The table below lists bulk modulus and elastic constant C33 for 13 crystals that contain arsenic, calculated with MACE-MPA-0+D3(BJ) in MACE.

```
crystal	bulk modulus (GPa)	C33 (GPa)
GaInAs2 (P-4m2)	60.64	83.77
Al5SbAs4 (R3m)	82.69	143.96
Al3AsP2 (P3m1)	98.07	175.46
GaIn3Sb2As2 (P-4m2)	52.43	68.39
Al7Sb3As4 (R3m)	73.15	130.65
As2Te2Se (R-3m)	30.11	25.89
Y4As2Se3 (P-6m2)	51.11	92.19
AlGaIn3As5 (R3m)	61.42	114.19
In6SbAs5 (P3m1)	54.00	91.72
Li2TaAsO6 (R3)	89.76	127.19
In5AsP4 (I-4m2)	69.60	90.76
In2Tl2CdAs4Se (R3m)	53.04	80.21
BAs (wurtzite)	172.93	386.16
```

The highest bulk modulus in the table is that of BAs, at 172.93 GPa, and the lowest is that of As2Te2Se, at 30.11 GPa. The data show that a higher elastic constant C33 is usually found alongside a higher bulk modulus.

Against the tendency, GaInAs2 shows a higher bulk modulus than Y4As2Se3 (60.64 GPa against 51.11 GPa) together with a lower elastic constant C33 (83.77 GPa against 92.19 GPa). Of the crystals listed, 3 contain selenium. Their mean bulk modulus is 44.75 GPa, while that of the others is 81.47 GPa. The calculations do not establish that every one of these crystals can be produced. Some of them exist only on paper.